Each row is one of 11 crystals of space group Cmmm that contain selenium. The columns hold Young's modulus, volume per atom, lattice parameter b and transverse speed of sound. The values come from PBEsol calculations run in VASP.

| crystal | Young's modulus (GPa) | volume per atom (Å³) | b (Å) | transverse speed of sound (km/s) |
|---|---|---|---|---|
| Mg3ZnSe4 | 98 | 19.8 | 10.85 | 2.865 |
| Mg7ZnSe8 | 107 | 20.0 | 10.85 | 3.096 |
| Mg3PbSe2S2 | 94 | 21.1 | 10.93 | 2.752 |
| Ge4TeSe3 | 113 | 22.6 | 11.30 | 2.792 |
| Hg4TeSe3 | 58 | 24.0 | 11.54 | 1.454 |
| Sn4TeSe3 | 75 | 27.5 | 12.08 | 2.157 |
| SnPb3Se4 | 76 | 27.9 | 12.13 | 1.958 |
| Y4TeSeO4 | 103 | 17.9 | 12.14 | 2.609 |
| Pb4TeSe3 | 73 | 29.6 | 12.38 | 1.864 |
| Bi4TeSeO4 | 97 | 19.1 | 12.40 | 1.969 |
| Mg5ZnSe6 | 109 | 19.9 | 16.26 | 3.100 |

The Young's modulus ranges from 58 GPa for Hg4TeSe3 to 113 GPa for Ge4TeSe3. Crystals with a higher transverse speed of sound mostly have a higher Young's modulus as well. Mg7ZnSe8 and Ge4TeSe3 run against this tendency. The transverse speed of sound of Mg7ZnSe8 is higher, at 3.096 km/s against 2.792 km/s. Yet its Young's modulus is lower, at 107 GPa against 113 GPa. Not every crystal listed here is known to be synthesizable. Some are hypothetical.